# Table of formation energy and effective electron mass, crystals that contain selenium

Set: 10 crystals that contain selenium. Quantities: formation energy and effective electron mass. Source: PBE+D3(BJ) calculations in VASP. The mean atomic mass is not a calculated result. It follows from the formula.

```
crystal     structure  mean atomic mass (u)  formation energy (eV/atom)  electron mass (mₑ)
CdSe5          Pmn2_1                  84.5                       0.063                 0.7
Sb8Te4SeS7         Pm                  89.4                      -0.250                 0.3
As4Se3SI4          Pm                  89.7                      -0.324                 0.2
Bi4TeSe2S3         Cm                 121.8                      -0.366                 0.2
Sn4Se5S3           Pm                  80.5                      -0.422                 0.3
Pt2Sn2SeS7       P3m1                  77.6                      -0.454                 0.4
In4TeSeS2          Cm                  91.2                      -0.462                 0.1
InSe            P-6m2                  96.9                      -0.477                 0.1
MgSeO              R3                  39.8                      -1.432                 0.8
Zr4SeS7          P3m1                  55.7                      -1.621                 0.6
```

The 3 crystals that contain tellurium have a mean effective electron mass of 0.2 mₑ. The rest average 0.4 mₑ. In most cases, where the effective electron mass is larger, the mean atomic mass is lower. Compare CdSe5 and Pt2Sn2SeS7. CdSe5 has the larger effective electron mass, 0.7 mₑ against 0.4 mₑ. Its mean atomic mass, 84.5 u, is still higher than the 77.6 u of Pt2Sn2SeS7.